### Calculated maximum atomic spin moment, degree of spin polarisation near the Fermi level and density of states near the Fermi level for crystals of space group P-6m2

15 crystals of space group P-6m2 with their maximum atomic spin moment, degree of spin polarisation near the Fermi level and density of states near the Fermi level, calculated with r2SCAN in VASP. Structures were relaxed beforehand with PBE+D3(BJ). The mean atomic mass is not a calculated result. It follows from the formula.

| crystal | mean atomic mass (u) | max. spin moment of an atom (μB) | degree of spin polarisation (%) | DOS within 0.2 eV of the Fermi level (states/eV per atom) |
|---|---|---|---|---|
| TiReSe2S2 | 76.0 | 0.66 | 81.6 | 0.507 |
| VWSe2S2 | 76.1 | 0.97 | 46.6 | 0.263 |
| CrWAs2Cl2 | 76.1 | 1.61 | 12.4 | 0.571 |
| LiVBrN | 37.9 | 1.05 | 90.7 | 0.211 |
| VBiS4 | 64.7 | 1.18 | 18.5 | 0.511 |
| VMoSe2S2 | 61.5 | 0.97 | 45.4 | 0.274 |
| TaFeS4 | 60.8 | 2.08 | 3.9 | 0.574 |
| FeSbS4 | 51.0 | 2.58 | 10.2 | 0.400 |
| ScVTe4 | 101.0 | 1.23 | 3.4 | 0.413 |
| VAlTe4 | 98.1 | 1.33 | 10.7 | 0.417 |
| VNiS4 | 39.6 | 0.78 | 51.1 | 0.497 |
| VWO4 | 49.8 | 0.79 | 58.4 | 0.216 |
| VMoS4 | 45.9 | 0.97 | 53.6 | 0.129 |
| TiReS4 | 60.4 | 0.55 | 63.7 | 0.477 |
| TaReS4 | 82.6 | 0.51 | 20.1 | 0.537 |

Crystals with a higher degree of spin polarisation near the Fermi level mostly have a smaller maximum atomic spin moment. For LiVBrN the degree of spin polarisation near the Fermi level is higher than for TaReS4 (90.7 %, 20.1 %), but the maximum atomic spin moment is larger (1.05 μB, 0.51 μB). The highest degree of spin polarisation near the Fermi level belongs to LiVBrN at 90.7 %, the lowest degree of spin polarisation near the Fermi level to ScVTe4 at 3.4 %.